Density of states near the Fermi level and defect formation energy of point defects in crystals that contain palladium

Below are density of states near the Fermi level and defect formation energy of 13 point defects in crystals that contain palladium. The values come from LDA calculations run in VASP.

| crystal | crystal structure | defect | DOS within 0.4 eV of the Fermi level (states/eV per atom) | defect formation energy (eV) |
|---|---|---|---|---|
| SrPd5 | P6/mmm | O interstitial, cell of 37 atoms | 0.83 | -1.0 |
| CoPd2RuSi8 | P2/m | Co-on-Pd antisite (site 1 of 2), cell of 24 atoms | 0.33 | -0.5 |
| PdPTe | Cm | H interstitial, cell of 25 atoms | 0.39 | 0.1 |
| NiPdSi | P-62m | Ni-on-Pd antisite, cell of 27 atoms | 0.24 | 0.4 |
| PdPtSiGe | Pm | Ge vacancy (next to 4 Pd, 2 Pt and 2 Si), cell of 31 atoms | 0.25 | 1.1 |
| TiMnPd2Sb2 | R3m | Pd-on-Ti antisite, cell of 24 atoms | 0.41 | 1.2 |
| Cu7Pd | Pmmm | Cu vacancy (site 1 of 4), cell of 31 atoms | 0.32 | 1.3 |
| PdAs2 | Pa-3 | As vacancy, cell of 23 atoms | 0.29 | 1.7 |
| CoPdTe4 | P2/m | Te vacancy (next to 2 Co and 1 Pd), −1.6% biaxial strain in the (001) plane, cell of 23 atoms | 0.51 | 2.0 |
| PdTeSe | P3m1 | Te vacancy, cell of 26 atoms | 0.48 | 2.0 |
| TiPd2PtSi4 | Pm | Si-on-Pt antisite, cell of 32 atoms | 0.42 | 2.4 |
| PdPtSi2 | Pmn2_1 | Si-on-Pd antisite, cell of 32 atoms | 0.30 | 2.9 |
| Pd2Si | P-62m | Si-on-Pd antisite (4-fold site), cell of 27 atoms | 0.23 | 4.9 |

Density of states near the Fermi level ranges from 0.23 states/eV per atom for the Si-on-Pd antisite in Pd2Si to 0.83 states/eV per atom for the O interstitial in SrPd5. In this set, density of states near the Fermi level does not follow defect formation energy in any clear way. Mean density of states near the Fermi level: 0.29 states/eV per atom for the 6 crystals that contain silicon, 0.46 states/eV per atom for the rest. All defects are neutral. Their energies refer to atoms exchanged with the pure elements.